# Substitution energy, density of states near the Fermi level and change in volume per atom across carbon-doped crystals

We calculated substitution energy, density of states near the Fermi level and change in volume per atom for 20 carbon-doped crystals with PBEsol, using Quantum ESPRESSO. The table gives the results.

| crystal | crystal structure | defect | substitution energy (eV) | DOS within 0.4 eV of the Fermi level (states/eV per atom) | change in volume (%) |
|---|---|---|---|---|---|
| WMo3N4 | Fmm2 | C-doped, cell of 24 atoms | 0.11 | 0.5 | 0.18 |
| Li3Zr2Ir3B | R3m | C-doped, cell of 36 atoms | 0.90 | 0.5 | -0.51 |
| HfN | rock salt | C-doped, cell of 32 atoms | 1.40 | 0.3 | 0.48 |
| ZrHfN2 | Pmma | C-doped, cell of 32 atoms | 2.11 | 0.2 | 0.49 |
| TiMoN2 | P-3m1 | C-doped, cell of 36 atoms | 2.07 | 0.4 | 0.44 |
| Hf2S | P6_3/mmc | C-doped, cell of 24 atoms | 2.66 | 0.4 | -1.59 |
| Ba3NaN | P6_3/mmc | C-doped, cell of 30 atoms | 2.83 | 0.8 | 0.77 |
| Ge | diamond | C-doped, cell of 32 atoms | 2.15 | 0.0 | -3.51 |
| SiSn7 | P-43m | C-doped, cell of 32 atoms | 2.65 | 0.1 | -2.84 |
| ZrN | rock salt | C-doped, cell of 32 atoms | 1.72 | 0.3 | 0.49 |
| TaNbN | P31m | C-doped, cell of 27 atoms | 1.22 | 0.4 | 0.33 |
| HfNbN2 | P-6m2 | C-doped, cell of 36 atoms | 1.60 | 0.4 | 0.32 |
| Hf2TiN3 | Immm | C-doped, cell of 30 atoms | 1.65 | 0.4 | 0.51 |
| Zr3N2 | R-3c | C-doped, cell of 30 atoms | 2.29 | 0.5 | 0.54 |
| Zr4HfN5 | Immm | C-doped, cell of 30 atoms | 1.80 | 0.3 | 0.55 |
| Zr2N | P4_2/mnm | C-doped, cell of 24 atoms | 2.19 | 0.5 | 0.73 |
| CrB | Cmcm | C-doped, cell of 24 atoms | 1.45 | 0.7 | -0.64 |
| VB2 | P6/mmm | C-doped, cell of 24 atoms | 2.04 | 0.4 | -0.59 |
| KNb4O5F | P4/mmm | C-doped, cell of 33 atoms | 5.52 | 0.3 | 0.34 |
| Ti4NbN5 | C2/m | C-doped, cell of 30 atoms | 1.59 | 0.4 | 0.42 |

The change in volume per atom is largest for C-doped Ba3NaN, at 0.77 %, and smallest for C-doped Ge, at -3.51 %. Across these crystals, the change in volume per atom gives no clear indication of the density of states near the Fermi level. The 13 crystals that contain nitrogen have a mean change in volume per atom of 0.48 %, the others one of -1.33 %. Only neutral defects are considered. Atoms are exchanged with the pure elements.